Point defects in crystals that contain arsenic: calculated distance to the site's neighbours and change in volume per atom

For each of the 14 point defects in crystals that contain arsenic below, the distance to the site's neighbours and change in volume per atom were calculated with r2SCAN, using VASP.

| crystal | crystal structure | defect | mean distance to neighbours (Å) | change in volume (%) |
|---|---|---|---|---|
| Y4AsClO4 | P2/m | 25% N | 2.2458 | 2.94 |
| Al3InSb2AsP | Pmm2 | Si-doped, cell of 32 atoms | 2.4773 | -0.02 |
| GaAs | zinc blende | 12.5% Ge | 2.5107 | 1.84 |
| Ga2AsP | P3m1 | Sn-doped, cell of 36 atoms | 2.5446 | 2.07 |
| Ga3As2P | Cm | 5.56% Cd | 2.5580 | 1.14 |
| Ga2SbAs | P-4m2 | Se-doped, cell of 32 atoms | 2.5853 | -0.10 |
| TaAs | I4_1md | Ti-doped, cell of 36 atoms | 2.5977 | -0.18 |
| InAs | zinc blende | 25% Mg | 2.6009 | -1.67 |
| NaZn4As3 | R-3m | 6.25% Li | 2.6046 | -0.67 |
| CdAs2 | I4_122 | Ga-doped, cell of 24 atoms | 2.6352 | -0.77 |
| Ga3In2SbAs4 | R3m | 25% Cd | 2.6410 | -0.47 |
| CdGeAs2 | I-42d | Se-doped, cell of 32 atoms | 2.6531 | 1.07 |
| RbSn2AsBr2 | P-6m2 | Se-doped, cell of 24 atoms | 3.2712 | -0.72 |
| BaAuAs | P6_3/mmc | La-doped, cell of 24 atoms | 3.3949 | -1.96 |

The change in volume per atom ranges from -1.96 % for La-doped BaAuAs to 2.94 % for Y4AsClO4 with 25% N. As a rule, though not always, a larger change in volume per atom comes with a smaller distance to the site's neighbours. Se-doped CdGeAs2 and InAs with 25% Mg run against this trend. The change in volume per atom of Se-doped CdGeAs2 is larger (1.07 % versus -1.67 %), while its distance to the site's neighbours is larger (2.6531 Å versus 2.6009 Å). Another exception is Sn-doped Ga2AsP, whose change in volume per atom of 2.07 % is larger than the -0.02 % of Si-doped Al3InSb2AsP, while its distance to the site's neighbours of 2.5446 Å is nonetheless larger than that of Si-doped Al3InSb2AsP, which is 2.4773 Å.